**Crystals of space group Fm-3m: computed Poisson's ratio and volume per atom**

For 8 crystals of space group Fm-3m, the Poisson's ratio and volume per atom given here come from MACE-MPA-0 calculations run in MACE.

| crystal | Poisson's ratio | volume per atom (Å³) |
|---|---|---|
| BaCaLi2H6 | 0.1445 | 11.5 |
| Ba2MgTeO6 | 0.2496 | 14.0 |
| Ba2YNbO6 | 0.2802 | 15.7 |
| Zr6AlSnC2 | 0.2847 | 18.7 |
| NaNdZr2O6 | 0.2952 | 14.3 |
| TaNbCo6 | 0.2955 | 12.2 |
| Cr3Mo | 0.3121 | 13.0 |
| Sr2TiRuO6 | 0.3133 | 12.5 |

In this set, Poisson's ratios and volumes per atom vary without any clear connection. The mean Poisson's ratio is 0.2248 for the 3 crystals that contain barium and 0.3002 for all others.